The table lists the densities of states near the Fermi level of 10 crystals that contain silicon, calculated with PBEsol in VASP. The calculations start from structures already relaxed with r2SCAN. The mean atomic mass is not a result of the calculations but follows from the formula.

\begin{tabular}{lrrr}
\hline
crystal & structure & DOS within 0.2 eV of the Fermi level (states/eV per atom) & mean atomic mass (u) \\
\hline
Si6GeC & R3 & 0.131 & 31.6 \\
PtIrSi2 & Pmn2\_1 & 0.132 & 110.9 \\
Si3GeSn2 & P3m1 & 0.247 & 65.7 \\
HfSi3Ge2C2 & Cmm2 & 0.264 & 54.0 \\
PdPt3Si2Ge2 & Pm & 0.267 & 111.6 \\
Si3Sn2Pb3 & Pm & 0.304 & 117.9 \\
Zn3Ag3Si2 & Pmm2 & 0.322 & 72.0 \\
Au2SiP2 & Cmcm & 0.322 & 96.8 \\
Ta3NbSiC3 & Immm & 0.446 & 87.5 \\
NbV3SiC3 & Immm & 0.692 & 38.7 \\
\hline
\end{tabular}

Knowing the mean atomic mass tells us little about the density of states near the Fermi level here.